We calculated the mean nearest-neighbour distance and density of 11 crystals of three elements with PET-OMAD-S+D3(BJ). The calculations were run in UPET. The results are in the table. The column with the mean atomic mass needs no calculation. The formula is enough to find it.

| crystal | mean atomic mass (u) | mean nearest-neighbour distance (Å) | density (g/cm³) |
|---|---|---|---|
| BPO4 (I-4) | 17.63 | 1.48 | 2.8 |
| Si2GeO6 (C222) | 24.98 | 1.63 | 2.9 |
| TiSiC2 (R3m) | 24.99 | 1.92 | 3.6 |
| CaMoO4 (I4_1/a) | 33.34 | 1.88 | 4.5 |
| SrClF (P4/nmm) | 47.36 | 2.64 | 4.2 |
| ZnBeSe2 (Pmc2_1) | 58.08 | 2.25 | 5.1 |
| HfSnO4 (P2_1/m) | 60.20 | 2.03 | 8.9 |
| Mg5Te3Se2 (I-4m2) | 66.23 | 2.64 | 3.8 |
| AlIn2As3 (I-4m2) | 80.23 | 2.53 | 5.2 |
| GaIn4As5 (Cm) | 90.36 | 2.55 | 5.7 |
| Cd3TeSe2 (Cmc2_1) | 103.80 | 2.64 | 5.9 |

Of all the crystals, HfSnO4 has the highest density (8.9 g/cm³). BPO4 has the lowest density (2.8 g/cm³). Crystals with a higher mean atomic mass mostly have a higher density as well. This is a trend, not a strict rule. An exception is Mg5Te3Se2. Its mean atomic mass is higher than that of CaMoO4, at 66.23 u against 33.34 u. Its density is lower, though, at 3.8 g/cm³ against 4.5 g/cm³. Mg5Te3Se2 is less dense than CaMoO4 even with heavier atoms. Its volume per atom is larger. It is 29.17 Å³ for Mg5Te3Se2 and 12.41 Å³ for CaMoO4.